### Overview of the calculated mean nearest-neighbour distance, Poisson's ratio, shear modulus and density of crystals that contain vanadium

The mean nearest-neighbour distance, Poisson's ratio, shear modulus and density of 18 crystals that contain vanadium are listed in the table below. All values were calculated with SevenNet-l3i5 in SevenNet.

```
crystal         structure  mean nearest-neighbour distance (Å)  Poisson's ratio  shear modulus (GPa)  density (g/cm³)
Y2V2AlSb             Amm2                               2.7705            0.281                   40             5.39
Hf2VRe3          P6_3/mmc                               2.7195            0.479                   10            15.58
VAlGe                Fdd2                               2.6212            0.332                   55             5.72
VFeIrGe             F-43m                               2.5805            0.385                   49            11.66
V4Fe4Bi3As          P-43m                               2.4856            0.434                   22             9.43
V3Si                Pm-3n                               2.4234            0.364                   53             5.76
V6NiGe               Pm-3                               2.4074            0.391                   43             6.89
TiV3Co2Pd2Si4          Pm                               2.3741            0.347                   62             6.72
V2CoNiSiGe     I2_12_12_1                               2.3474            0.414                   39             6.39
Ta3VC4               Cmmm                               2.1932            0.286                  158            12.34
Zr2VN3               Immm                               2.1772            0.319                  106             6.78
TaVN2                Imm2                               2.1417            0.311                  115            10.86
NbVC2               P-6m2                               2.0982            0.373                   68             5.66
V2C             CdI2 type                               2.0243            0.338                   75             5.75
VMn3N               Pm-3m                               2.0058            0.216                  107             7.50
TiNbV2O8             Pmmm                               1.9763            0.395                   51             4.64
HfTiV2O8             Immm                               1.9641            0.322                   90             5.75
VSiC2              P6_3mc                               1.8936            0.372                   66             3.95
```

Values of the shear modulus range from 10 GPa for Hf2VRe3 to 158 GPa for Ta3VC4. Across the table, a higher Poisson's ratio mostly coincides with a lower shear modulus. The tendency does not hold for NbVC2 and Y2V2AlSb. With a Poisson's ratio of 0.373, NbVC2 exceeds Y2V2AlSb (0.281), but its shear modulus, 68 GPa, is higher than that of Y2V2AlSb, 40 GPa.